**Data on point defects in crystals that contain gallium: distance to the site's neighbours and change in volume per atom**

Calculations with PET-MAD-S 1.6+D3(BJ) in UPET gave the distance to the site's neighbours and change in volume per atom listed here for 16 point defects in crystals that contain gallium.

\begin{tabular}{lrrrr}
\hline
crystal & crystal structure & defect & mean distance to neighbours (Å) & change in volume (\%) \\
\hline
InGaZnO4 & R3m & 25\% Si & 1.76 & -1.59 \\
GaInSb2 & C2 & 16.7\% Se & 2.69 & -1.07 \\
LiGaPb2O6 & P-31m & In-doped, cell of 30 atoms & 2.17 & -0.81 \\
GaIn3Se2S2 & P3m1 & As-doped, cell of 32 atoms & 2.57 & 0.05 \\
GaIn3Se4 & Pm & 8.33\% Sn & 2.64 & 0.15 \\
AlGa5P2N4 & Cm & 8.33\% C & 1.98 & 0.24 \\
GaAlN2 & P3m1 & Ge-doped, cell of 32 atoms & 1.89 & 0.29 \\
AlGa3InBP6 & P1 & As-doped, cell of 48 atoms & 2.42 & 0.45 \\
GaIn3N4 & P-43m & Zn-doped, cell of 32 atoms & 2.05 & 0.56 \\
GaSe & P-6m2 & In-doped, cell of 32 atoms & 2.59 & 1.07 \\
Li2AlGaO4 & C222\_1 & Zn-doped, cell of 32 atoms & 1.99 & 1.55 \\
Ga5AsP4 & Cm & Sn-doped, cell of 30 atoms & 2.50 & 1.74 \\
GaInCu2Se4 & I-4 & Sn-doped, cell of 32 atoms & 2.61 & 1.78 \\
Al2Ga3InN6 & Pm & Sc-doped, cell of 24 atoms & 2.06 & 2.79 \\
Ga3InSe2S2 & P3m1 & 25\% Sb & 2.67 & 3.49 \\
Al4Ga3As5P2 & Cm & 25\% Sn & 2.59 & 3.81 \\
\hline
\end{tabular}

The distance to the site's neighbours is largest for GaInSb2 with 16.7% Se (2.69 Å) and smallest for InGaZnO4 with 25% Si (1.76 Å). Within this table, the change in volume per atom does not follow the distance to the site's neighbours in any clear way.